Using MACE-MPA-0 in MACE 0.3.16, I worked out the change in volume per atom and distance to the site's neighbours for 15 niobium-doped crystals, and these calculated values make up the table below.

```
crystal     crystal structure                                                                 defect  change in volume (%)  mean distance to neighbours (Å)
BiVO4                I4_1/amd                                             Nb-doped, cell of 36 atoms                  1.57                           1.8662
ZrHf3O8                  Pmm2                                             Nb-doped, cell of 24 atoms                 -0.27                           1.9461
WMoO6                  P4/nmm                                             Nb-doped, cell of 32 atoms                  1.06                           1.9524
Si2GeSn3N8                 Pm                                             Nb-doped, cell of 28 atoms                 -0.62                           1.9923
TlW6O18                  P6mm                                             Nb-doped, cell of 25 atoms                  0.78                           1.9970
HfTiO4                   Pmma                                             Nb-doped, cell of 24 atoms                  2.12                           2.0399
HfSiC2                     Cm  Nb-doped, −1.5% biaxial strain in the (11-20) plane, cell of 32 atoms                 -0.33                           2.0540
CrMoC2               P6_3/mmc                                             Nb-doped, cell of 32 atoms                  2.15                           2.1959
HfTi3C3N                  R3m                                             Nb-doped, cell of 32 atoms                  0.61                           2.2201
Zr2CN                    R-3m                                             Nb-doped, cell of 28 atoms                 -0.86                           2.2943
ZrHf3C4                  R-3m                                             Nb-doped, cell of 32 atoms                 -0.68                           2.3016
ZnGeAs2                 I-42d                                             Nb-doped, cell of 40 atoms                  0.69                           2.5044
GaCuSe2                 I-42d                                             Nb-doped, cell of 40 atoms                  1.48                           2.5375
Co                        fcc                                             Nb-doped, cell of 27 atoms                  2.50                           2.5627
Ti4Al3Ga                 Pmmm                                             Nb-doped, cell of 32 atoms                  0.21                           2.8407
```

Looking at the distance to the site's neighbours, the two ends of the range are Nb-doped Ti4Al3Ga at 2.8407 Å and Nb-doped BiVO4 at 1.8662 Å. Knowing the distance to the site's neighbours of a crystal in this table does not say much about its change in volume per atom. Nb-doped Si2GeSn3N8 (distance to the site's neighbours 1.9923 Å) and Nb-doped TlW6O18 (distance to the site's neighbours 1.9970 Å) are nearly identical in distance to the site's neighbours but not in change in volume per atom, which is -0.62 % and 0.78 % respectively. The 5 crystals that contain oxygen have a mean distance to the site's neighbours of 1.9603 Å, whereas the others have a mean of 2.3504 Å.